The table lists the calculated band gap, density and mean nearest-neighbour distance of 9 crystals that contain magnesium, obtained with r2SCAN0 in VASP 6.6.1. Mean atomic masses are obtained from the formulas alone and are not results of the calculations.

| crystal | structure | mean atomic mass (u) | band gap (eV) | density (g/cm³) | mean nearest-neighbour distance (Å) |
|---|---|---|---|---|---|
| MgBeHg2Te4 | P3m1 | 118 | 1.87 | 6.281 | 2.67 |
| MgBeCd2Te4 | P3m1 | 96 | 3.06 | 5.105 | 2.67 |
| MgZn2BeTe4 | P3m1 | 84 | 3.60 | 4.997 | 2.59 |
| Mg2GaIn3O8 | R-3m | 42 | 4.87 | 5.859 | 2.03 |
| Mg2Ge | antifluorite | 40 | 1.26 | 3.159 | 2.75 |
| Mg4SiGe | P4/mmm | 33 | 1.16 | 2.593 | 2.74 |
| Mg2Si | antifluorite | 26 | 1.28 | 2.027 | 2.73 |
| Mg2Al3GaO8 | R-3m | 23 | 7.78 | 4.097 | 1.91 |
| MgO | rock salt | 20 | 8.11 | 3.690 | 2.09 |

Of all entries, Mg2Ge has the largest mean nearest-neighbour distance and Mg2Al3GaO8 the smallest mean nearest-neighbour distance, with 2.75 Å and 1.91 Å. Where the mean nearest-neighbour distance is larger, the band gap is mostly smaller. One exception is Mg2Ge, whose mean nearest-neighbour distance (2.75 Å) is larger than that of Mg4SiGe (2.74 Å) while its band gap (1.26 eV) is larger than that of Mg4SiGe (1.16 eV).